For 7 crystals that contain nitrogen, the minimum direct gaps were computed at the PBEsol+D3(BJ) level in SIESTA and are listed here. We did not relax the structures again. They had been relaxed earlier with PBE. The mean atomic mass was not a result of the calculations. It follows from the formula.

<table>
<tr><th>crystal</th><th>structure</th><th>mean atomic mass (u)</th><th>minimum direct gap (eV)</th></tr>
<tr><td>AlGa2In3N6</td><td>Cm</td><td>49.6</td><td>0.611</td></tr>
<tr><td>ZnSiN2</td><td>R3m</td><td>30.4</td><td>0.660</td></tr>
<tr><td>Al3GaIn2N6</td><td>P3m1</td><td>38.7</td><td>1.058</td></tr>
<tr><td>Si3Ge3N8</td><td>C2</td><td>29.6</td><td>2.918</td></tr>
<tr><td>Si3Ge3N8</td><td>Pm</td><td>29.6</td><td>3.183</td></tr>
<tr><td>Si5GeN8</td><td>I-4</td><td>23.2</td><td>3.595</td></tr>
<tr><td>AlN</td><td>wurtzite</td><td>20.5</td><td>4.129</td></tr>
</table>

There was a general trend in the table for the minimum direct gap to be smaller when the mean atomic mass was higher. An exception to this was found in Al3GaIn2N6 compared with ZnSiN2: 38.7 u against 30.4 u for the mean atomic mass, which is higher for Al3GaIn2N6, but 1.058 eV against 0.660 eV for the minimum direct gap, which is larger for Al3GaIn2N6. The 3 crystals that contain germanium had a mean minimum direct gap of 3.232 eV, the others one of 1.614 eV. The largest minimum direct gap in the table was found for AlN, at 4.129 eV. The smallest minimum direct gap was that of AlGa2In3N6, at 0.611 eV.